Table of band gap and volume per atom for crystals that contain magnesium

The table lists the band gap and volume per atom of 17 crystals that contain magnesium, calculated with PBEsol in GPAW 26.7.0.

| crystal | structure | band gap (eV) | volume per atom (Å³) |
|---|---|---|---|
| MgRuO3 | R-3 | 0.0 | 10.3 |
| Mg2C3 | Pnnm | 1.6 | 12.5 |
| MgO | Pm-3n | 2.8 | 14.6 |
| K3MgCd2F9 | P-3m1 | 4.0 | 15.3 |
| MgAu | CsCl type | 0.0 | 17.3 |
| Mg2SeS | Pmmn | 1.9 | 18.8 |
| MgGeSeC | R3m | 0.0 | 19.4 |
| Mg2Cu4Se3S3 | P3m1 | 0.0 | 20.1 |
| BaMgAgN | F-43m | 0.0 | 20.7 |
| CaMgScGe2 | Cmmm | 0.0 | 21.0 |
| MgCd3Ge2 | Pn-3m | 0.0 | 22.2 |
| Mg4Ag4BiSb3 | P-43m | 0.0 | 22.9 |
| Mg2SeS | I-42d | 2.8 | 24.3 |
| La2Mg5Cd3 | C222 | 0.0 | 25.3 |
| Mg3CdSe3S | R3m | 2.0 | 25.6 |
| CsMg2TlCl6 | P-6m2 | 4.3 | 26.0 |
| MgZn3Te4 | P-43m | 1.4 | 29.1 |

No crystal in the table exceeds MgZn3Te4 in volume per atom (29.1 Å³), and none falls below MgRuO3 (10.3 Å³). Within this set, the band gap gives no useful indication of the volume per atom. Whether each of these crystals can actually be made is not determined by such calculations, and some are known only on paper.